### Crystals that contain silicon: calculated density and volume per atom

We calculated the density and volume per atom of 18 crystals that contain silicon with PBE, using VASP 6.6.1, and collect the results in the table below. The mean atomic mass listed in the table is not a calculated quantity but follows directly from the chemical formula.

```
crystal     structure  density (g/cm³)  mean atomic mass (u)  volume per atom (Å³)
SiSb2        P4_2/nmc            5.366                 90.54                  28.0
NaMg2Si2       P6/mmm            1.649                 25.55                  25.7
Si4Sn           Im-3m            3.306                 46.21                  23.2
Li4Si           Pm-3m            0.856                 11.17                  21.7
Zr3Si2          P-3m1            5.231                 65.97                  20.9
ScSi2        fluorite            2.785                 33.71                  20.1
Si2As            Pnnm            3.752                 43.70                  19.3
Si2Ge3          P-3m1            4.785                 54.81                  19.0
Hf2Si3          P-3m1            7.990                 88.25                  18.3
Mo3Si           Im-3m            7.683                 78.98                  17.1
CoSi      zinc blende            4.389                 43.51                  16.5
MoSi3           Fm-3m            5.184                 45.05                  14.4
Nb2Si2O          C2/m            5.983                 51.60                  14.3
PdIrSi4         F-43m            7.993                 68.50                  14.2
Li4SiN          P-6m2            1.384                 11.64                  14.0
Si3N2             P-1            2.765                 22.45                  13.5
Be2Si            C2/m            2.099                 15.37                  12.2
Si3B5              C2            2.641                 17.29                  10.9
```

In general, the mean atomic mass increases with the density, so that a higher density mostly goes along with a higher mean atomic mass. Comparing PdIrSi4 and SiSb2 shows a deviation from this behaviour, since PdIrSi4 combines a higher density (7.993 g/cm³ against 5.366 g/cm³) with a mean atomic mass that is lower (68.50 u against 90.54 u). SiSb2 has the heavier atoms, yet it is less dense than PdIrSi4. The reason is the volume per atom, 28.0 Å³ for SiSb2 and 14.2 Å³ for PdIrSi4, which rises by more than the mass does, and density is simply the mean atomic mass divided by this volume. Values of the density span the interval between 0.856 g/cm³, found for Li4Si, and 7.993 g/cm³, found for PdIrSi4.